### Crystals that contain germanium: computed densities of states near the Fermi level

Below are the densities of states near the Fermi level of 16 crystals that contain germanium. These were computed, not measured. We used PBE as run in Quantum ESPRESSO. Before these calculations, the structures were relaxed with PBEsol. No calculation was needed for the mean atomic mass. The formula fixed it.

```json
[
  {"crystal": "Si3Ge2C (P3m1)", "DOS within 0.2 eV of the Fermi level (states/eV per atom)": 0.131, "mean atomic mass (u)": 40.25},
  {"crystal": "Hf3GeSnC3 (R3m)", "DOS within 0.2 eV of the Fermi level (states/eV per atom)": 0.240, "mean atomic mass (u)": 95.36},
  {"crystal": "Zr2SiGe (Pmn2_1)", "DOS within 0.2 eV of the Fermi level (states/eV per atom)": 0.243, "mean atomic mass (u)": 70.79},
  {"crystal": "Si2Ge2PbC (P3m1)", "DOS within 0.2 eV of the Fermi level (states/eV per atom)": 0.286, "mean atomic mass (u)": 70.11},
  {"crystal": "Ni4SiGe3 (Pm)", "DOS within 0.2 eV of the Fermi level (states/eV per atom)": 0.298, "mean atomic mass (u)": 60.09},
  {"crystal": "CoWSi2Ge2 (P4/mmm)", "DOS within 0.2 eV of the Fermi level (states/eV per atom)": 0.298, "mean atomic mass (u)": 74.03},
  {"crystal": "Co3PdSi3Ge (Pm)", "DOS within 0.2 eV of the Fermi level (states/eV per atom)": 0.336, "mean atomic mass (u)": 55.01},
  {"crystal": "Zn3Ni3Ge2 (Pm)", "DOS within 0.2 eV of the Fermi level (states/eV per atom)": 0.386, "mean atomic mass (u)": 64.68},
  {"crystal": "CoNi2RuGe4 (Pm)", "DOS within 0.2 eV of the Fermi level (states/eV per atom)": 0.391, "mean atomic mass (u)": 70.99},
  {"crystal": "VSiGe (P4/nmm)", "DOS within 0.2 eV of the Fermi level (states/eV per atom)": 0.415, "mean atomic mass (u)": 50.55},
  {"crystal": "ZrTi3Si2Ge2 (Pmm2)", "DOS within 0.2 eV of the Fermi level (states/eV per atom)": 0.477, "mean atomic mass (u)": 54.53},
  {"crystal": "NiPtGe3 (P3m1)", "DOS within 0.2 eV of the Fermi level (states/eV per atom)": 0.483, "mean atomic mass (u)": 94.33},
  {"crystal": "ZrTi2WGe4 (I-4m2)", "DOS within 0.2 eV of the Fermi level (states/eV per atom)": 0.566, "mean atomic mass (u)": 82.66},
  {"crystal": "Nb2Ge (CdI2 type)", "DOS within 0.2 eV of the Fermi level (states/eV per atom)": 0.571, "mean atomic mass (u)": 86.15},
  {"crystal": "VSiGe (F222)", "DOS within 0.2 eV of the Fermi level (states/eV per atom)": 0.602, "mean atomic mass (u)": 50.55},
  {"crystal": "Ti2PdRuGe4 (Pm)", "DOS within 0.2 eV of the Fermi level (states/eV per atom)": 0.636, "mean atomic mass (u)": 74.22}
]
```

No clear pattern connected mean atomic mass with density of states near the Fermi level among these crystals. Ti2PdRuGe4 had the highest density of states near the Fermi level in the table, 0.636 states/eV per atom. Si3Ge2C had the lowest, 0.131 states/eV per atom.